The table below lists the minimum optical phonon frequency and band gap of 15 crystals of four elements, all calculated with PBE in SIESTA 5.4.2.

```
crystal             min. optical phonon at Γ (cm⁻¹)  band gap (eV)
Sr2LaNbO6 (P4/mmm)                          -283.16          0.000
Ni4CuAuSn2 (R-3m)                             70.52          0.000
Ba2NbAlO6 (Fm-3m)                            136.80          2.904
SrTi2SnO6 (Fm-3m)                           -157.90          1.508
InCuW2O8 (P2)                                 75.07          0.569
LiLaMo2O8 (I-4)                             -146.99          3.310
GaInSbP (R3m)                                 49.68          0.000
Cd3HgSeS3 (P3m1)                              23.20          0.237
BaTi2SnO6 (P4/mmm)                          -195.42          1.504
Sr2Ca2Sb2O (Imm2)                             62.46          0.970
Na6LiCuS4 (C2/m)                              30.60          2.173
LiAgSi2B2 (P-3m1)                            -62.73          0.000
LaZnSbSe (P4/nmm)                             53.75          0.000
SrMgCuBi2 (P3m1)                              42.27          0.000
InBSbP (Pmm2)                                 55.41          0.000
```

Of all the entries, Ba2NbAlO6 comes out with the highest minimum optical phonon frequency (136.80 cm⁻¹) and Sr2LaNbO6 with the lowest minimum optical phonon frequency (-283.16 cm⁻¹). The table shows no clear relationship between the band gap and the minimum optical phonon frequency. Of the crystals in the table, 3 contain lanthanum. Their mean minimum optical phonon frequency is -125.47 cm⁻¹, while that of the others is 10.83 cm⁻¹.

Where a phonon frequency in the table is negative, it is really imaginary, so the structure in question is not stable in this form.